Transverse speed of sound and volume per atom across crystals that contain ruthenium

Below are 8 crystals that contain ruthenium. The transverse speed of sound and volume per atom in the table come from r2SCAN calculations run in GPAW 26.7.0.

```
crystal             transverse speed of sound (km/s)  volume per atom (Å³)
ScRu (CsCl type)                               2.743                 16.35
RuAs2 (Pnnm)                                   3.796                 16.88
LiCrRu2 (Heusler)                              3.051                 12.20
NbRu (P4/mmm)                                  2.402                 15.82
ZrRu (CsCl type)                               3.071                 17.32
GaRu3 (Cu3Au type)                             2.088                 13.77
AlRu (CsCl type)                               3.819                 13.37
LiRu2W (Heusler)                               2.771                 13.60
```

There is no clear trend between the transverse speed of sound and the volume per atom here. LiCrRu2 and ZrRu have nearly the same transverse speed of sound (3.051 km/s and 3.071 km/s), but clearly different volumes per atom: 12.20 Å³ and 17.32 Å³.